11 point defects in crystals that contain tellurium listed. Their outward shift of the neighbours, defect formation energy and maximum shift of a host atom were calculated with PBE+D3(BJ), run in VASP.

| crystal | crystal structure | defect | mean outward shift of neighbours (Å) | defect formation energy (eV) | max. shift of a host atom (Å) |
|---|---|---|---|---|---|
| TiSnTe2S2 | P3m1 | Te vacancy (next to 3 Sn), cell of 23 atoms | -0.20 | 0.131 | 0.359 |
| MnBi2Te4 | R-3m | Te vacancy (next to 3 Bi), cell of 27 atoms | -0.20 | 1.518 | 0.216 |
| NbWTeSe3 | P3m1 | Nb-on-Te antisite, cell of 24 atoms | -0.08 | 1.859 | 0.200 |
| BiSb3Te4S2 | R3m | S vacancy (next to 3 Sb), cell of 29 atoms | -0.07 | 1.656 | 0.114 |
| Mo2TeSeS2 | P3m1 | Mo vacancy (next to 3 S and 3 Te), cell of 23 atoms | -0.07 | 3.939 | 0.154 |
| BiSb3Te5Se | R3m | Se-on-Te antisite (site 2 of 5), cell of 30 atoms | -0.06 | -0.155 | 0.065 |
| Hf2TeSe2S | P3m1 | Se-on-Te antisite, cell of 24 atoms | -0.04 | -0.789 | 0.042 |
| Rb2Te | antifluorite | Te vacancy, cell of 23 atoms | 0.02 | 3.596 | 0.024 |
| Sb2TeSeS | R3m | Sb-on-S antisite, cell of 35 atoms | 0.02 | 0.903 | 0.117 |
| TaMo3Te2S6 | P-6m2 | Ta-on-Mo antisite (next to 6 Te), cell of 36 atoms | 0.06 | 0.057 | 0.056 |
| ScSbTeSe2 | R3m | Te-on-Se antisite (next to 6 Sb), cell of 30 atoms | 0.09 | 0.581 | 0.090 |

For maximum shift of a host atom, the Te vacancy in TiSnTe2S2 is at the top with 0.359 Å and the Te vacancy in Rb2Te at the bottom with 0.024 Å. Where the outward shift of the neighbours is larger, the maximum shift of a host atom is mostly smaller. The Te-on-Se antisite in ScSbTeSe2 is an exception with respect to the Se-on-Te antisite in Hf2TeSe2S. Its outward shift of the neighbours is larger (0.09 Å against -0.04 Å), but its maximum shift of a host atom is larger (0.090 Å against 0.042 Å).

The defect energies use the pure elements as the source and sink of atoms. All defects are neutral.